## Mean nearest-neighbour distance and surface energy in films with (001) faces from calculations

For 7 films with (001) faces, the mean nearest-neighbour distance and surface energy were calculated with SevenNet-0. The calculations were done in SevenNet. The table shows the results.

\begin{tabular}{lrrrr}
\hline
crystal & crystal structure & film & mean nearest-neighbour distance (Å) & surface energy (J/m²) \\
\hline
Al2Ge2O7(001) & C2/c & 9.1 Å & 1.758 & 1.1 \\
Nb(001) & bcc & 16.5 Å & 2.838 & 2.6 \\
Hf2TaC3(001) & I4/mmm & 13.6 Å & 2.234 & 1.6 \\
BiAsO4(001) & I4\_1/a & 11.9 Å & 1.845 & 0.4 \\
LuNi4As2(001) & P4\_2/mnm & 9.3 Å & 2.428 & 1.4 \\
HfTiO4(001) & P2/c & 5.0 Å & 1.927 & 1.0 \\
ZrNi(001) & Cmcm & 6.0 Å & 2.574 & 1.7 \\
\hline
\end{tabular}

Among these crystals, the mean nearest-neighbour distance is largest for Nb(001), with 2.838 Å. It is smallest for Al2Ge2O7(001), with 1.758 Å. Crystals with a larger mean nearest-neighbour distance tend to have a higher surface energy as well. This is a general trend and not a strict rule. Comparing BiAsO4(001) and Al2Ge2O7(001) shows an exception. The mean nearest-neighbour distance is larger for BiAsO4(001) (1.845 Å) than for Al2Ge2O7(001) (1.758 Å). The surface energy, however, is lower for BiAsO4(001) (0.4 J/m²) than for Al2Ge2O7(001) (1.1 J/m²).